A table of defect formation energy, outward shift of the neighbours, gap between filled and empty levels and maximum shift of a host atom for point defects in crystals that contain tin

I calculated the defect formation energy, outward shift of the neighbours, gap between filled and empty levels and maximum shift of a host atom of 14 point defects in crystals that contain tin with rev-vdW-DF2. The program used was VASP. The results are collected in the table.

| crystal | crystal structure | defect | defect formation energy (eV) | mean outward shift of neighbours (Å) | gap between filled and empty levels (eV) | max. shift of a host atom (Å) |
|---|---|---|---|---|---|---|
| MgSnO2 | Pm | Mg-on-Sn antisite (site 1 of 3), cell of 24 atoms | -2.1 | 0.016 | 1.476 | 0.32 |
| Sn2SeS3 | Cm | S-on-Se antisite (site 2 of 2), cell of 24 atoms | -0.3 | -0.020 | 0.964 | 0.03 |
| PtSn2Se2S4 | P-3m1 | Pt-on-Sn antisite, cell of 36 atoms | -0.3 | -0.171 | 0.395 | 0.17 |
| GeSnO2 | P4/nmm | Ge-on-Sn antisite, −0.75% biaxial strain in the (001) plane, cell of 32 atoms | 0.4 | -0.062 | 0.898 | 0.06 |
| SnPbTeSe | P4/nmm | Sn vacancy, cell of 31 atoms | 1.1 | -0.026 | 0.000 | 0.12 |
| SnBiSbTe4 | R3m | Te-on-Bi antisite, cell of 28 atoms | 1.2 | -0.018 | 0.000 | 0.12 |
| SnBi4Te7 | P-3m1 | Te-on-Bi antisite (site 2 of 2), cell of 36 atoms | 1.3 | -0.026 | 0.000 | 0.07 |
| Ge3SnTe2Se2 | R3m | Ge-on-Te antisite (3-fold site), cell of 32 atoms | 1.3 | -0.300 | 0.000 | 0.30 |
| PtSnSe2S2 | P3m1 | Pt-on-S antisite (next to 3 Sn), cell of 24 atoms | 1.3 | -0.148 | 0.681 | 0.24 |
| SnSe2 | CdI2 type | Sn vacancy, cell of 26 atoms | 1.7 | -0.097 | 0.081 | 1.00 |
| Ge2SnTe2Se | P3m1 | Se vacancy, cell of 23 atoms | 2.4 | -0.122 | 0.000 | 0.21 |
| HfSnS4 | P-3m1 | S-on-Sn antisite, cell of 24 atoms | 2.6 | -0.087 | 0.921 | 0.10 |
| MgSn3O4 | I4mm | O vacancy, cell of 31 atoms | 4.5 | -0.011 | 0.537 | 0.17 |
| BaSnF4 | P4/nmm | F vacancy (next to 1 Sn), cell of 23 atoms | 5.3 | 0.457 | 0.000 | 0.46 |

I could not find a clear trend between the gap between filled and empty levels and the outward shift of the neighbours in this table. The outward shift of the neighbours ranges from -0.300 Å for the Ge-on-Te antisite in Ge3SnTe2Se2 to 0.457 Å for the F vacancy in BaSnF4.

We consider only neutral defects. Each energy assumes that atoms are exchanged with the pure elements.